Crystals of space group Cmmm: calculated formation energy, density and mean nearest-neighbour distance

Using MACE 0.3.16 at the MACE-MPA-0 level, we calculated the formation energy, density and mean nearest-neighbour distance of 20 crystals of space group Cmmm. The results are tabulated below. The calculations do not produce the mean atomic mass, which is determined by the formula of each crystal.

```
crystal     formation energy (eV/atom)  density (g/cm³)  mean nearest-neighbour distance (Å)  mean atomic mass (u)
AgIr3                            0.363             19.1                                 2.73                   171
W5Mo                            −0.002             17.6                                 2.75                   169
NbW7                            −0.027             17.6                                 2.75                   172
HfWN                            −0.740             14.8                                 2.13                   125
HfMo                             0.060             12.4                                 2.81                   137
CoCu2Pt                          0.054             12.2                                 2.60                    95
TaWGe4                          −0.068             11.4                                 2.75                   109
PtIrO4                          −0.769             11.1                                 1.99                    75
Ni3Pd                            0.058              9.6                                 2.58                    71
TaSeO                           −1.574              9.1                                 2.24                    92
Fe2CoNi                          0.001              8.3                                 2.52                    57
BaSrHf2O6                       −3.524              7.8                                 2.23                    68
Ba2CaHf3O9                      −3.484              7.6                                 2.25                    66
V3Ga                            −0.077              6.8                                 2.59                    56
TaAsSe4                         −0.286              6.3                                 2.57                    95
HfSnSe4                         −0.665              6.3                                 2.66                   102
SrLaCuO4                        −2.386              6.2                                 2.13                    51
NbSeO                           −1.534              6.2                                 2.23                    63
Ba2SrZr3O9                      −3.370              5.7                                 2.29                    52
Ta2S5                           −0.629              5.0                                 2.38                    75
```

The formation energy ranges from −3.524 eV/atom for BaSrHf2O6 to 0.363 eV/atom for AgIr3. There is a broad tendency for a higher formation energy to go with a larger mean nearest-neighbour distance. HfWN and Ba2SrZr3O9 go against this tendency. HfWN has the higher formation energy (−0.740 eV/atom against −3.370 eV/atom), yet its mean nearest-neighbour distance is smaller (2.13 Å against 2.29 Å). Averaged over the 3 crystals that contain barium, the formation energy is −3.459 eV/atom. The remaining crystals average −0.484 eV/atom.